In this section I turn to 10 point defects in crystals that contain zirconium. Their density of states near the Fermi level, defect formation energy and outward shift of the neighbours, as listed below, come from calculations with PBEsol that I carried out in the unnamed plane-wave code.

```
crystal     crystal structure                                                                   defect  DOS within 0.4 eV of the Fermi level (states/eV per atom)  defect formation energy (eV)  mean outward shift of neighbours (Å)
ZrTa2C3                 P-3m1                                             Ta vacancy, cell of 23 atoms                                                        0.3                         6.108                                  0.06
Zr4Hf4C3N5                 Cm                               Hf vacancy (site 4 of 4), cell of 31 atoms                                                        0.2                         5.773                                  0.11
Zr5S8                    R-3m                               Zr vacancy (site 2 of 3), cell of 25 atoms                                                        0.3                         3.153                                  0.00
ZrHf3Nb4N8              P-6m2                      N vacancy (next to 3 Hf and 3 Nb), cell of 31 atoms                                                        0.4                         3.150                                  0.01
ZrHfCO                    R3m                                              C vacancy, cell of 27 atoms                                                        0.4                         2.980                                  0.04
ScZrGa2Ge2               Amm2  Sc-on-Ge antisite (next to 4 Ga, 2 Ge, 4 Sc and 2 Zr), cell of 36 atoms                                                        0.5                         0.472                                  0.00
ZrHfTi2Si8                 Cm                        Ti-on-Si antisite (site 2 of 6), cell of 24 atoms                                                        0.3                         0.054                                  0.01
YZrHf2                   Pmm2                                      Hf-on-Zr antisite, cell of 32 atoms                                                        1.0                         0.033                                 -0.01
ZrTi3Si8                 Amm2                        Zr-on-Ti antisite (site 1 of 2), cell of 36 atoms                                                        0.3                        -0.011                                  0.05
Zr2Ta5C7                 C2/m                        Zr-on-Ta antisite (site 3 of 3), cell of 28 atoms                                                        0.3                        -0.496                                  0.04
```

I find that density of states near the Fermi level and outward shift of the neighbours tend to move in opposite directions: where the density of states near the Fermi level is higher, the outward shift of the neighbours is usually smaller. Consider the C vacancy in ZrHfCO and the Zr vacancy in Zr5S8. The density of states near the Fermi level is 0.4 states/eV per atom for the C vacancy in ZrHfCO and 0.3 states/eV per atom for the Zr vacancy in Zr5S8, so the C vacancy in ZrHfCO has the higher density of states near the Fermi level. Its outward shift of the neighbours, however, is larger: 0.04 Å, as against 0.00 Å. No crystal in the table exceeds the Hf vacancy in Zr4Hf4C3N5 in outward shift of the neighbours (0.11 Å), and none falls below the Hf-on-Zr antisite in YZrHf2 (-0.01 Å). I have separated the 4 crystals that contain carbon from the rest. Their mean outward shift of the neighbours is 0.06 Å, against 0.01 Å for the others. For the defect energies, I take the pure elements as the source and sink of atoms and consider only neutral defects.